## Crystals of three elements: formation energy, shear modulus, transverse speed of sound and longitudinal speed of sound

Calculations with PBEsol in the unnamed plane-wave code gave the formation energy, shear modulus, transverse speed of sound and longitudinal speed of sound of the 17 crystals of three elements listed here.

| crystal | structure | formation energy (eV/atom) | shear modulus (GPa) | transverse speed of sound (km/s) | longitudinal speed of sound (km/s) |
|---|---|---|---|---|---|
| GaCd3N | Pm-3m | 0.490 | 14.30 | 1.4 | 3.542 |
| MgCu4P2 | P4_2/mnm | -0.260 | 48.68 | 2.8 | 5.584 |
| Ti2CrPt | Heusler | -0.540 | 77.22 | 2.8 | 5.542 |
| HfSiO4 | Pmn2_1 | -2.987 | 127.00 | 4.1 | 7.473 |
| Na3ClF2 | C2/c | -2.349 | 16.19 | 2.6 | 4.340 |
| Co2SiGe | P2_1 | -0.490 | 105.03 | 3.6 | 6.591 |
| Al4NiRu3 | Im-3m | -0.681 | 112.61 | 3.9 | 6.871 |
| Mg2TaN3 | C2/m | -1.209 | 142.76 | 4.4 | 7.270 |
| ThBiTe | P4/nmm | -0.937 | 30.42 | 1.7 | 3.315 |
| Mo6As5P | P-62m | -0.365 | 118.55 | 3.7 | 6.464 |
| TiNb2Mo3 | P4/mmm | -0.099 | 51.71 | 2.4 | 5.591 |
| TaNb3P4 | R-3m | -0.649 | 87.28 | 3.4 | 6.298 |
| Al3Ni2Ru | P4/mmm | -0.678 | 100.58 | 3.9 | 6.876 |
| Al5Sb2As3 | Imm2 | -0.290 | 34.60 | 3.0 | 5.249 |
| Th4AsP3 | Im-3m | -1.224 | 50.27 | 2.2 | 4.174 |
| Cu2AgRh | P3m1 | 0.145 | 60.82 | 2.4 | 4.955 |
| HfNb5N6 | P-6m2 | -1.395 | 203.15 | 4.6 | 7.947 |

The shear modulus ranged from 14.30 GPa for GaCd3N to 203.15 GPa for HfNb5N6. The crystals with the higher longitudinal speed of sound generally also had the higher shear modulus. Compared with Cu2AgRh, MgCu4P2 had a higher longitudinal speed of sound, 5.584 km/s against 4.955 km/s, but a lower shear modulus, 48.68 GPa against 60.82 GPa, contrary to the tendency. Another exception was found for Al3Ni2Ru and Mo6As5P. Although Al3Ni2Ru had the higher longitudinal speed of sound, at 6.876 km/s compared with 6.464 km/s for Mo6As5P, its shear modulus (100.58 GPa) was lower than that of Mo6As5P (118.55 GPa).